## Table of band gap, effective electron mass and effective hole mass for crystals that contain oxygen

The table lists band gap, effective electron mass and effective hole mass for 8 crystals that contain oxygen. All values were calculated at the revPBE+D3(BJ) level with CP2K. The crystal structures were relaxed beforehand with PBEsol.

| crystal | band gap (eV) | electron mass (mₑ) | hole mass (mₑ) |
|---|---|---|---|
| ZnO (zinc blende) | 0.792 | 0.143 | 0.411 |
| Ge3SnO8 (Cmmm) | 1.047 | 0.197 | 1.457 |
| Ba8As4H2O (I4/mmm) | 0.740 | 0.330 | 0.315 |
| SiGeO4 (I4_1md) | 2.938 | 0.335 | 1.340 |
| La2AlGaO6 (I4/m) | 3.463 | 0.517 | 1.218 |
| Al3Cu2AgO6 (C2/m) | 1.648 | 0.619 | 1.476 |
| Si3SnO8 (C2) | 3.718 | 0.823 | 3.552 |
| SrSO3 (P2_1/m) | 4.450 | 1.027 | 2.236 |

The effective hole mass ranges from 0.315 mₑ for Ba8As4H2O to 3.552 mₑ for Si3SnO8. On the whole, the effective electron mass is larger in crystals whose effective hole mass is larger. An example against the trend: Ge3SnO8 has an effective hole mass of 1.457 mₑ, La2AlGaO6 one of 1.218 mₑ. The effective electron mass of Ge3SnO8 is 0.197 mₑ, which is smaller than 0.517 mₑ for La2AlGaO6. Ge3SnO8 has an effective hole mass of 1.457 mₑ and Al3Cu2AgO6 one of 1.476 mₑ. Their effective electron mass values, 0.197 mₑ and 0.619 mₑ, lie well apart. Whether each of these crystals can be made is an open question here. These calculations do not answer it. Some have never been made.